Results for crystals that contain selenium: band gap, effective electron mass and mean nearest-neighbour distance

This table collects calculated values of band gap, effective electron mass and mean nearest-neighbour distance for 10 crystals that contain selenium. The calculations used PBEsol as implemented in the unnamed plane-wave code.

<table>
<tr><th>crystal</th><th>structure</th><th>band gap (eV)</th><th>electron mass (mₑ)</th><th>mean nearest-neighbour distance (Å)</th></tr>
<tr><td>Li8SeS3O16</td><td>P1</td><td>4.69</td><td>1.71</td><td>1.6419</td></tr>
<tr><td>Zn2BeSe2S</td><td>P3m1</td><td>1.88</td><td>0.16</td><td>2.2956</td></tr>
<tr><td>Li2HgSiSe4</td><td>Ama2</td><td>1.13</td><td>0.13</td><td>2.3758</td></tr>
<tr><td>MgZn2Se2S</td><td>Cmc2_1</td><td>1.96</td><td>0.15</td><td>2.3847</td></tr>
<tr><td>Zn6Se5S</td><td>P3m1</td><td>1.31</td><td>0.11</td><td>2.4070</td></tr>
<tr><td>Zn6Te4SeS</td><td>P-4m2</td><td>1.03</td><td>0.09</td><td>2.5206</td></tr>
<tr><td>Mg2Cd2Se3S</td><td>Cm</td><td>1.43</td><td>0.14</td><td>2.5310</td></tr>
<tr><td>Sb4SeS5</td><td>P2_1/m</td><td>0.99</td><td>0.47</td><td>2.5460</td></tr>
<tr><td>Mg7PbTe2Se6</td><td>Amm2</td><td>1.75</td><td>0.55</td><td>2.6162</td></tr>
<tr><td>MgCd4Te4Se</td><td>R3m</td><td>0.55</td><td>0.08</td><td>2.7493</td></tr>
</table>

Of all crystals in the table, Li8SeS3O16 has the largest band gap, at 4.69 eV. The smallest band gap belongs to MgCd4Te4Se, at 0.55 eV. The effective electron mass broadly follows the band gap. Zn6Se5S and Sb4SeS5 form an exception. The band gap of Zn6Se5S (1.31 eV) is larger than that of Sb4SeS5 (0.99 eV). Even so, the effective electron mass of Zn6Se5S (0.11 mₑ) is smaller than that of Sb4SeS5 (0.47 mₑ).

Calculations with PBEsol usually underestimate band gaps compared with measurement.